## Ionisation energy, surface energy, electron affinity and minimum direct gap computed for films that contain selenium

The table lists ionisation energy, surface energy, electron affinity and minimum direct gap for 13 films that contain selenium, calculated with r2SCAN in VASP.

```
crystal,crystal structure,film,ionisation energy (eV),surface energy (J/m²),electron affinity (eV),minimum direct gap (eV)
KSeCN(010),Pbcm,10.0 Å,5.8,0.2,1.58,4.27
ZrHfSe4(010),P2_1/m,7.9 Å,5.5,0.7,4.37,1.09
TlAgSe(010),Pnma,6.9 Å,4.9,0.3,3.75,1.14
MgZn4SeS4(11-20),R3m,3.9 Å,6.2,0.4,3.01,3.18
MgZnSeS(11-20),P3m1,4.0 Å,6.5,0.4,2.98,3.54
MgZnSe2(10-10),R-3m,6.6 Å,5.0,0.5,4.45,1.14
GeSn4Te4Se(11-20),R3m,6.5 Å,4.8,0.3,4.14,0.84
Pb2TeSe(110),P4mm,9.5 Å,4.7,0.2,3.85,0.86
Sc2Ge2Te4Se(010),Cm,8.6 Å,5.0,0.2,3.88,1.37
Cd2Hg3Te3Se2(010),Cm,4.6 Å,5.5,0.2,3.72,1.78
AlInTl2Se4(100),I-42m,4.0 Å,5.9,0.2,4.47,1.40
Sn4PbSe5(100),I4/mmm,4.2 Å,4.9,0.1,3.48,1.59
MgCdSe2(11-20),R3m,4.3 Å,6.4,0.4,3.45,2.93
```

As the electron affinity rises, the minimum direct gap mostly falls. AlInTl2Se4(100) is an exception: its electron affinity is larger than that of Pb2TeSe(110) (4.47 eV against 3.85 eV), yet its minimum direct gap is larger (1.40 eV against 0.86 eV). The mean minimum direct gap is 2.70 eV among the 4 crystals that contain magnesium and 1.59 eV among the others.